Crystals of four elements: maximum zone-centre phonon frequency without LO shift, volume per atom and density

We calculate the maximum zone-centre phonon frequency without LO shift, volume per atom and density of 15 crystals of four elements with MACE-MPA-0 in MACE and collect the values in the table below.

| crystal | structure | max. phonon at Γ, no LO shift (cm⁻¹) | volume per atom (Å³) | density (g/cm³) |
|---|---|---|---|---|
| LaMgScO4 | Aem2 | 598 | 13.12 | 4.92 |
| Ga2Cd3SnO8 | Cm | 599 | 13.37 | 6.42 |
| Zr4ZnPbC2 | P-6m2 | 447 | 17.84 | 7.70 |
| LaGaInCo | Cmmm | 214 | 22.04 | 7.20 |
| ScAl3Cd2O8 | R-3m | 696 | 11.38 | 4.99 |
| Ca3BiPO7 | I4mm | 842 | 14.50 | 4.51 |
| WGe2PbO8 | Cmm2 | 634 | 11.69 | 7.86 |
| Al3Ga2Sb2As3 | R3m | 347 | 25.85 | 4.42 |
| ZrTiNbN3 | P3m1 | 498 | 10.91 | 6.95 |
| BaAl2PbO6 | R32 | 642 | 11.68 | 7.03 |
| GaInTeSe | Ima2 | 238 | 29.52 | 5.50 |
| LuYTi2O6 | P4/mmm | 701 | 11.66 | 6.49 |
| Al3Sb2As3P2 | R3m | 361 | 25.82 | 3.93 |
| ScNbPb2O6 | Pmm2 | 708 | 14.49 | 7.43 |
| Al3In2Sb4As | Imm2 | 296 | 30.85 | 4.70 |

- Ca3BiPO7 has the highest maximum zone-centre phonon frequency without LO shift in the table, 842 cm⁻¹, and LaGaInCo the lowest, 214 cm⁻¹.
- In most pairs of crystals, the one with the higher maximum zone-centre phonon frequency without LO shift has the smaller volume per atom.
- Ca3BiPO7 and ZrTiNbN3 go against this tendency: Ca3BiPO7 has the higher maximum zone-centre phonon frequency without LO shift (842 cm⁻¹ against 498 cm⁻¹), yet its volume per atom is larger (14.50 Å³ against 10.91 Å³).
- The 3 crystals that contain indium have a mean maximum zone-centre phonon frequency without LO shift of 249 cm⁻¹, the others one of 589 cm⁻¹.

Such calculations leave open whether all these crystals can be made, and several of them exist only as calculated structures.